# Crystals that contain bismuth: effective electron mass, effective hole mass, volume per atom and minimum direct gap

We run PBEsol calculations in GPAW on 7 crystals that contain bismuth and collect their effective electron mass, effective hole mass, volume per atom and minimum direct gap in the table below.

| crystal | structure | electron mass (mₑ) | hole mass (mₑ) | volume per atom (Å³) | minimum direct gap (eV) |
|---|---|---|---|---|---|
| KHf2BiO6 | Amm2 | 1.1 | 1.735 | 14.1 | 3.9 |
| In3BiO6 | R3 | 0.8 | 2.227 | 13.5 | 2.3 |
| NaBiSe2 | R3m | 0.5 | 0.347 | 33.4 | 1.5 |
| ScAlBi2O6 | P-6m2 | 0.3 | 1.429 | 13.7 | 1.5 |
| LiTl2BiCl6 | P4/mmm | 0.2 | 0.182 | 28.8 | 1.4 |
| Na2VBiO6 | R3 | 0.9 | 3.808 | 11.8 | 1.2 |
| NaLaMg4Bi4 | P2/m | 0.2 | 0.165 | 30.1 | 0.5 |

The table shows a clear tendency. Crystals whose effective hole mass is larger mostly have a volume per atom that is smaller. Compare KHf2BiO6 with ScAlBi2O6. With 1.735 mₑ against 1.429 mₑ, KHf2BiO6 has the larger effective hole mass, yet its volume per atom of 14.1 Å³ comes out larger than the 13.7 Å³ we find for ScAlBi2O6. Of all these crystals, Na2VBiO6 shows the smallest volume per atom at 11.8 Å³, while NaBiSe2 reaches 33.4 Å³, the largest volume per atom here.